Results for crystals of space group Pm: effective hole mass, band gap and effective electron mass

Listed below are 10 crystals of space group Pm together with their effective hole mass, band gap and effective electron mass. Each value comes from a calculation with LDA in VASP.

| crystal | hole mass (mₑ) | band gap (eV) | electron mass (mₑ) |
|---|---|---|---|
| Zn3BeCd4Te8 | 0.23 | 1.0 | 0.1 |
| Th2Se3S3 | 0.95 | 1.3 | 0.5 |
| Zn5Cd2HgS8 | 0.37 | 1.1 | 0.1 |
| YAlGa2N4 | 2.04 | 1.7 | 0.2 |
| RbKH4N2 | 1.42 | 2.1 | 0.4 |
| Zn5Cd3S8 | 0.40 | 1.5 | 0.2 |
| Zn3BeCd4Se8 | 0.25 | 0.8 | 0.1 |
| ScSb3Te5Se | 0.11 | 0.3 | 0.2 |
| SnH5CI2BrN2 | 0.07 | 0.4 | 0.3 |
| Ga3AlN4 | 0.60 | 2.6 | 0.2 |

In most cases, a larger band gap goes together with a larger effective hole mass. Comparing Ga3AlN4 with YAlGa2N4 shows an exception. The band gap of Ga3AlN4 is larger (2.6 eV against 1.7 eV), while its effective hole mass is smaller (0.60 mₑ against 2.04 mₑ). The largest band gap in the table belongs to Ga3AlN4 (2.6 eV), and the smallest belongs to ScSb3Te5Se (0.3 eV).

The band gaps from LDA are usually below the measured values.